# The gap between filled and empty levels and defect formation energy of point defects in crystals that contain oxygen

For 8 point defects in crystals that contain oxygen, the gap between filled and empty levels and defect formation energy were calculated with PBE using SIESTA, and the results are collected in the following table.

```
crystal    crystal structure                                                                             defect  gap between filled and empty levels (eV)  defect formation energy (eV)
GaInO3                   R-3                                                In-on-Ga antisite, cell of 40 atoms                                       1.4                          1.09
Ge3SnO8                 Cmmm                                         Ge vacancy (site 1 of 2), cell of 23 atoms                                       0.0                          9.93
MgZnGe2O6             Pmc2_1                                                       Mg vacancy, cell of 39 atoms                                       0.0                          8.60
ScGa3O6                P-3m1                                O vacancy (next to 1 Ga and 3 Sc), cell of 29 atoms                                       1.1                          4.77
Zr2HfTiO8                 Pm                                  Ti-on-Zr antisite (4-fold site), cell of 24 atoms                                       2.6                          1.17
MgTi2O5                 Cmcm                                                       Mg vacancy, cell of 47 atoms                                       0.0                          8.85
LaYAl2O6                 R32                                                Al-on-La antisite, cell of 40 atoms                                       4.2                          4.70
Mg3ZnO4                P-42m  Mg vacancy (site 2 of 2), −1% biaxial strain in the (001) plane, cell of 31 atoms                                       0.0                          8.42
```

Grouping the table shows a difference in gap between filled and empty levels: a mean of 0.0 eV for the 3 crystals that contain magnesium, and 1.9 eV for the rest. As a rule, though not without exceptions, the crystals whose gap between filled and empty levels is larger are those whose defect formation energy is lower. A case that does not fit is that of the Al-on-La antisite in LaYAl2O6 and the In-on-Ga antisite in GaInO3. The gap between filled and empty levels is 4.2 eV for the Al-on-La antisite in LaYAl2O6 and 1.4 eV for the In-on-Ga antisite in GaInO3, and the defect formation energy is 4.70 eV and 1.09 eV, so the crystal with the larger gap between filled and empty levels here has the higher defect formation energy. The defects are neutral, and their energies refer to atoms exchanged with the pure elements.